**Computed electron affinity, band gap, ionisation energy and surface energy for films with (110) faces**

Calculated with PBEsol in PySCF, the electron affinity, band gap, ionisation energy and surface energy of 12 films with (110) faces are summarized in the following table.

| crystal | crystal structure | film | electron affinity (eV) | band gap (eV) | ionisation energy (eV) | surface energy (J/m²) |
|---|---|---|---|---|---|---|
| CsBr(110) | CsCl type | 15.0 Å | 1.3 | 3.9 | 5.25 | 0.163 |
| PbCl2(110) | fluorite | 9.8 Å | 3.4 | 3.3 | 6.73 | 0.204 |
| AlN(110) | zinc blende | 9.3 Å | 3.1 | 2.6 | 5.70 | 2.434 |
| ZnS(110) | zinc blende | 9.5 Å | 3.5 | 2.4 | 5.89 | 0.529 |
| SrO(110) | rock salt | 9.1 Å | 1.3 | 1.7 | 3.02 | 1.325 |
| BaTe(110) | rock salt | 14.8 Å | 2.2 | 1.2 | 3.43 | 0.603 |
| Al3Sb2P(110) | Cmc2_1 | 12.5 Å | 4.0 | 1.2 | 5.14 | 0.673 |
| In2TeS(110) | Pmn2_1 | 7.8 Å | 4.7 | 0.7 | 5.39 | 0.232 |
| SnSeS(110) | I4_1md | 10.6 Å | 5.4 | 0.5 | 5.93 | 0.358 |
| AlSb(110) | zinc blende | 19.6 Å | 4.3 | 0.5 | 4.76 | 0.619 |
| Ge2Sb2Te5(110) | P-1 | 10.1 Å | 4.5 | 0.2 | 4.69 | 0.246 |
| Eu2TeSe(110) | P4/mmm | 6.2 Å | 3.5 | 0.2 | 3.71 | 0.329 |

There is a clear tendency for the band gap to be smaller in crystals whose electron affinity is larger. Exceptions do occur. In2TeS(110) has a larger electron affinity than Eu2TeSe(110) (4.7 eV against 3.5 eV), yet its band gap is larger (0.7 eV against 0.2 eV). For the 4 entries that contain tellurium, the mean band gap is 0.6 eV, against 2.0 eV for the others.